The values in this table are calculated elastic constant C33, transverse speed of sound, volume per atom and Fermi velocity for 9 crystals of three elements, obtained with PBEsol as implemented in VASP.

| crystal | structure | C33 (GPa) | transverse speed of sound (km/s) | volume per atom (Å³) | mean Fermi velocity (×10⁵ m/s) |
|---|---|---|---|---|---|
| MgGaIn2 | I-4m2 | 62 | 1.3 | 21.997 | 12.55 |
| CdCuO2 | P-4m2 | 113 | 2.0 | 11.734 | 4.80 |
| MoSiC2 | P3m1 | 477 | 3.9 | 11.424 | 3.79 |
| Nb2AsP | P-6m2 | 386 | 3.9 | 16.324 | 3.14 |
| MnFe2Co | P3m1 | 625 | 4.3 | 9.914 | 2.78 |
| AlCoRu | I4mm | 268 | 3.5 | 12.356 | 2.76 |
| BaAuAs | P-6m2 | 83 | 1.9 | 26.567 | 2.64 |
| SrPdO2 | P4/mmm | 142 | 3.0 | 13.847 | 2.55 |
| Ti2NCl | P-3m1 | 295 | 3.9 | 12.495 | 1.97 |

MnFe2Co has the highest elastic constant C33, 625 GPa, while MgGaIn2 has the lowest, 62 GPa. Where the elastic constant C33 is higher, the transverse speed of sound is mostly higher too.